**Table of layer spacing, interlayer binding energy, band gap and mean nearest-neighbour distance for sheets that contain selenium**

Calculations with r2SCAN+D3(BJ) in VASP 6.6.1 provided the layer spacing, interlayer binding energy, band gap and mean nearest-neighbour distance of the 6 sheets that contain selenium listed here.

```
crystal	form	layer spacing (Å)	binding energy of the two layers (J/m²)	band gap (eV)	mean nearest-neighbour distance (Å)
BiSbTeSe2	parallel, Se over Bi	10.1684	0.29	1.026	2.8963
BiSbSe3	parallel, Se over Sb	9.9322	0.29	0.711	2.8539
HfTeSe	turned 180°, Se over Hf	6.5859	0.31	0.169	2.7360
In2SeS	parallel, S over In	8.3170	0.25	1.627	2.5834
GaInSe2	parallel, Se over Se	8.9528	0.16	1.635	2.5548
TiSe2	turned 180°, Se over a deeper Se	6.1815	0.37	0.000	2.5482
```

The largest mean nearest-neighbour distance belongs to BiSbTeSe2 (2.8963 Å). The smallest belongs to TiSe2 (2.5482 Å). In general, the layer spacing is larger where the mean nearest-neighbour distance is larger. HfTeSe does not follow this tendency: its mean nearest-neighbour distance is larger than that of GaInSe2 (2.7360 Å compared with 2.5548 Å), yet its layer spacing is smaller (6.5859 Å compared with 8.9528 Å). With nearly equal mean nearest-neighbour distance, 2.5548 Å for GaInSe2 and 2.5482 Å for TiSe2, the two crystals still differ clearly in layer spacing, 8.9528 Å compared with 6.1815 Å.